Calculated net spin moment per atom, work function and surface energy of films that contain cobalt

The table below lists the net spin moment per atom, work function and surface energy of 8 films that contain cobalt. All values were calculated with PBE using VASP.

| crystal | crystal structure | film | net moment per atom (μB) | work function (eV) | surface energy (J/m²) |
|---|---|---|---|---|---|
| Fe5Co(010) | Cmmm | 6.0 Å | 2.486 | 4.821 | 2.37 |
| FeCo2Ni2(110) | I4/mmm | 3.5 Å | 1.586 | 4.663 | 2.28 |
| Mn2CoSi(110) | F-43m | 4.0 Å | 2.013 | 4.249 | 2.27 |
| Co3Ir(0001) | P6_3/mmc | 8.2 Å | 1.437 | 5.079 | 2.16 |
| CoNiCu(010) | Imm2 | 3.6 Å | 0.801 | 4.766 | 1.97 |
| EuCo2Si2(101) | I4/mmm | 10.9 Å | 1.372 | 4.579 | 1.77 |
| AlCoAg(11-20) | P3m1 | 5.6 Å | 0.462 | 4.162 | 1.15 |
| BaCoCuAs2(100) | I-4m2 | 4.1 Å | 0.028 | 4.264 | 0.57 |

If we compare the surface energy with the net spin moment per atom, we see a general tendency for a higher surface energy to come with a larger net spin moment per atom. The tendency is not without exceptions. Compare FeCo2Ni2(110) with Mn2CoSi(110): the surface energy of FeCo2Ni2(110), 2.28 J/m², is higher than the 2.27 J/m² of Mn2CoSi(110), and yet the net spin moment per atom of FeCo2Ni2(110), 1.586 μB, is smaller than that of Mn2CoSi(110), 2.013 μB. The net spin moment per atom ranges from 0.028 μB for BaCoCuAs2(100) to 2.486 μB for Fe5Co(010).